Films with (100) faces that contain oxygen and their mean nearest-neighbour distance and surface energy

The following table contains calculated values: the mean nearest-neighbour distance and surface energy of 13 films with (100) faces that contain oxygen, obtained with rigid-ion Morse in LAMMPS.

```
crystal	crystal structure	film	mean nearest-neighbour distance (Å)	surface energy (J/m²)
Mg4NiO5(100)	C2/m	4.3 Å	1.9134	2.98
Mg3Zn2O5(100)	C2/m	12.9 Å	2.0132	2.77
Mg2ZnO3(100)	P2_1/m	5.1 Å	1.9217	2.55
ZrO2(100)	Pca2_1	10.5 Å	2.0570	2.40
SiGeO4(100)	Cmmm	12.3 Å	1.7676	1.97
GeSnO4(100)	P-42_1m	4.7 Å	1.7495	1.91
SiO2(100)	I4_1/amd	3.5 Å	1.6972	1.90
ZrTiO4(100)	I-4m2	7.8 Å	1.9265	1.76
MgZn5O6(100)	C2	14.5 Å	1.9424	1.28
MgCoO2(100)	Pmn2_1	8.2 Å	1.9509	1.24
Mg3ZnO4(100)	I4/mmm	4.3 Å	2.0912	1.07
Sr2TiO4(100)	I4/mmm	3.9 Å	2.0881	1.02
MgSiO3(100)	C2/m	12.3 Å	1.6987	0.89
```

The surface energy ranges from 0.89 J/m² for MgSiO3(100) to 2.98 J/m² for Mg4NiO5(100). For this set, the surface energy and the mean nearest-neighbour distance appear to be unrelated.